### On the formation energy, lattice parameter a and maximum atomic spin moment of crystals with the spinel structure

Here we turn to 13 crystals with the spinel structure. Their formation energy, lattice parameter a and maximum atomic spin moment, as listed in the table, come from calculations with PBE+U performed in VASP.

| crystal | formation energy (eV/atom) | a (Å) | max. spin moment of an atom (μB) |
|---|---|---|---|
| EuY2O4 | −3.75 | 9.809 | 6.71 |
| MnAl2O4 | −3.05 | 8.300 | 4.57 |
| Ti2MnO4 | −2.93 | 8.651 | 4.50 |
| MnGa2O4 | −2.22 | 8.583 | 4.58 |
| Cr2CdO4 | −2.14 | 8.768 | 2.99 |
| Mn2GaO4 | −2.06 | 8.621 | 4.37 |
| Mn2InO4 | −1.96 | 8.918 | 4.37 |
| MgCo2O4 | −1.87 | 8.155 | 0.00 |
| In2CoO4 | −1.76 | 9.052 | 2.72 |
| CdCo2O4 | −1.35 | 8.442 | 0.00 |
| VHg2O4 | −1.34 | 9.428 | 0.00 |
| MnTl2O4 | −1.32 | 9.451 | 4.57 |
| Ni2HgO4 | −0.85 | 8.723 | 1.50 |

- Of the crystals listed, Ni2HgO4 has the highest formation energy, at −0.85 eV/atom, and EuY2O4 the lowest, at −3.75 eV/atom.
- Broadly speaking, maximum atomic spin moment and formation energy move in opposite directions: the crystals whose maximum atomic spin moment is larger mostly show a lower formation energy.
- A comparison of MnTl2O4 with Cr2CdO4 runs the other way. With 4.57 μB against 2.99 μB, the maximum atomic spin moment of MnTl2O4 is larger, while its formation energy, −1.32 eV/atom against −2.14 eV/atom, is higher.